### Computed density of states near the Fermi level and density for a set of crystals that contain tellurium

For 11 crystals that contain tellurium, the density of states near the Fermi level and density were determined by calculation. The method was PBEsol and the code was the unnamed code.

| crystal | structure | DOS within 0.2 eV of the Fermi level (states/eV per atom) | density (g/cm³) |
|---|---|---|---|
| CrReTe6 | P4/m | 0.859 | 6.9 |
| FeCoTeC | Pmn2_1 | 0.578 | 8.0 |
| HgTe | rock salt | 0.564 | 10.1 |
| Ga2InCuTe4 | I-42m | 0.564 | 5.6 |
| CuSbTe2 | R-3m | 0.344 | 7.5 |
| ZnPtTeSe | P4/mmm | 0.331 | 9.8 |
| In2GeTe2S2 | I-4m2 | 0.309 | 5.7 |
| CdHgTeS | P4/mmm | 0.297 | 8.3 |
| Cu2HgPbTe4 | I-42m | 0.296 | 7.2 |
| Cd2TeS | Pmmn | 0.199 | 6.8 |
| GeTe | NiAs type | 0.163 | 6.3 |

The density and the density of states near the Fermi level do not appear to be related in any systematic way here. The highest density of states near the Fermi level in the table belongs to CrReTe6 (0.859 states/eV per atom), and the lowest to GeTe (0.163 states/eV per atom). Calculations of this sort leave open whether every crystal here can be made, and some remain purely theoretical.